**Calculated band gap, density, mean nearest-neighbour distance and formation energy of crystals that contain lead**

I calculated the band gap, density, mean nearest-neighbour distance and formation energy of 8 crystals that contain lead with PBE, using Quantum ESPRESSO, and collected the results in the table below. Keep in mind that PBE band gaps tend to be smaller than the measured gaps.

```
crystal     structure  band gap (eV)  density (g/cm³)  mean nearest-neighbour distance (Å)  formation energy (eV/atom)
Sn2PbS3         P-3m1            0.0            5.815                                2.941                     -0.4619
LaPb2PS6         C2/m            0.0            5.343                                2.459                     -0.5797
SrPb             Cmcm            0.0            6.559                                3.326                     -0.5543
Cd2NiAuPb2       F222            0.0           11.059                                2.877                      0.0245
Cd4PbSe5         Imm2            1.2            5.493                                2.713                     -0.5586
Hf2TiPb3O9     P4/mmm            1.8            9.422                                2.185                     -2.4015
ScPb2SbO6       Fm-3m            2.7            8.183                                2.191                     -1.8120
LaTaPb2O6         R-3            2.9            8.657                                2.173                     -2.3144
```

I see a tendency for crystals with a larger band gap to have a smaller mean nearest-neighbour distance, with some exceptions. Cd4PbSe5 has a larger band gap than LaPb2PS6 (1.2 eV against 0.0 eV), yet its mean nearest-neighbour distance is larger (2.713 Å against 2.459 Å). The 3 crystals that contain oxygen have a mean band gap of 2.5 eV, the others one of 0.2 eV.